This table covers 15 crystals of space group P6_3/mmc. For each of them it gives the volume per atom and birefringence. The values come from PBEsol calculations run in VASP.

| crystal | volume per atom (Å³) | birefringence, extraordinary less ordinary index |
|---|---|---|
| RbBr | 49.82 | 0.0503 |
| KBr | 43.73 | 0.0474 |
| BaS | 38.35 | 0.1272 |
| CsCaBr3 | 36.35 | 0.0157 |
| CsCdBr3 | 33.70 | 0.0457 |
| RbCdBr3 | 32.70 | 0.0377 |
| Rb2S | 31.72 | −0.0507 |
| RbZnCl3 | 25.13 | 0.0635 |
| YTlS2 | 25.00 | 0.1382 |
| GeO2 | 20.84 | 0.0000 |
| AlAuS2 | 19.05 | 0.3609 |
| CsInO2 | 16.71 | −0.0723 |
| Sc2SO2 | 13.29 | −0.0203 |
| Al5C3N | 11.12 | 0.1592 |
| C | 5.64 | 0.0453 |

A crystal's birefringence gives no clear hint of its volume per atom in this set. CsCdBr3 and C have nearly the same birefringence, 0.0457 and 0.0453. Their volumes per atom differ clearly, 33.70 Å³ against 5.64 Å³.